### Minimum direct gap and effective electron mass of crystals that contain sulfur

The table below gives the minimum direct gap and effective electron mass for 11 crystals that contain sulfur. All numbers come from r2SCAN+D3(BJ) calculations run in VASP 6.6.1.

| crystal | minimum direct gap (eV) | electron mass (mₑ) |
|---|---|---|
| H2SO3 (P1) | 6.0 | 1.45 |
| K2Hg3Sn2S8 (C2) | 2.2 | 0.37 |
| AlGePS (P3m1) | 2.2 | 0.49 |
| C4S3Cl4 (P-1) | 2.1 | 2.18 |
| Hg3AsSe3SI (P6_3mc) | 1.6 | 0.24 |
| WMo3S8 (Cm) | 1.6 | 0.73 |
| HfSn2SeS5 (P3m1) | 1.6 | 0.49 |
| Hf4PtSe8S2 (P3m1) | 1.2 | 0.52 |
| H2C7S6 (P-1) | 1.2 | 2.42 |
| NbReMoS6 (Cm) | 1.1 | 0.84 |
| GaInS3 (P6_3/mmc) | 0.4 | 0.09 |

Knowing the effective electron mass of a crystal in this table does not help much to guess its minimum direct gap. The minimum direct gap ranges from 0.4 eV for GaInS3 to 6.0 eV for H2SO3.